Net spin moments per atom across crystals that contain iron, calculated values

The net spin moments per atom of 16 crystals that contain iron are tabulated below. I obtained them from calculations with PBE, carried out in CP2K. The crystal structures were relaxed beforehand with PBEsol. Mean atomic masses are taken from the formulas, not from the calculations.

```
crystal        structure  net moment per atom (μB)  mean atomic mass (u)
BaFe2O4           P6_322                     0.000                  44.7
BiFeO3               R3c                     0.000                  62.6
LaFe4Sb12           Im-3                     0.056                 107.3
YFeAsO            P4/nmm                     0.072                  58.9
La4FeCuO8           Cmmm                     0.214                  57.4
FeMoB2            Pmc2_1                     0.412                  43.4
CaHfFe2O6            R32                     0.592                  42.6
Ba2Fe2S2OF2       I4/mmm                     0.869                  56.1
CrFeTe2            P-3m1                     1.010                  90.8
LiFe6Ge4            R-3m                     1.026                  57.5
ZrFe2        cubic Laves                     1.029                  67.6
FeCoCu              P3m1                     1.280                  59.4
FeCo2Si          Heusler                     1.384                  50.4
MnFe2Ni2Pt3         Pmmm                     1.498                 108.7
FeNi                Pmmn                     1.610                  57.3
Fe6SnBi            P-6m2                     1.845                  82.8
```

With values of 1.010 μB and 1.026 μB, CrFeTe2 and LiFe6Ge4 are almost equal in net spin moment per atom, yet their mean atomic mass differs clearly: 90.8 u against 57.5 u. There is no consistent pattern linking net spin moment per atom to mean atomic mass among these entries. Taking only the 6 crystals that contain oxygen, I get a mean net spin moment per atom of 0.291 μB, compared with 1.115 μB for all other entries.